Using the unnamed code with r2SCAN, I obtained c-axis phonon-limited resistivity at 300 K, elastic constant C11 and electron–phonon coupling constant for 9 crystals that contain titanium. These are listed in the table.

| crystal | c-axis phonon-limited resistivity at 300 K (μΩ cm) | C11 (GPa) | electron–phonon coupling λ |
|---|---|---|---|
| HfTi2C3 (P-3m1) | 12.69 | 502.2 | 0.214 |
| HfTiC2 (P4/mmm) | 17.49 | 498.0 | 0.243 |
| TiVMoC2 (R3m) | 19.48 | 467.7 | 0.345 |
| Ti2N (rutile) | 13.66 | 309.2 | 0.375 |
| TiAlCu2 (P4mm) | 18.76 | 169.0 | 0.426 |
| Ti2AlB (P6_3/mmc) | 95.97 | 220.1 | 0.488 |
| TiTaGe2 (P4/mmm) | 40.48 | 219.8 | 0.638 |
| ZrHf2TiN4 (I-4m2) | 32.35 | 583.8 | 1.024 |
| TiMoN2 (P-6m2) | 130.09 | 614.5 | 1.165 |

In this table, knowing the electron–phonon coupling constant of a crystal tells me little about its elastic constant C11. The mean elastic constant C11 is 528.0 GPa for the 3 crystals that contain hafnium and 333.4 GPa for those that do not.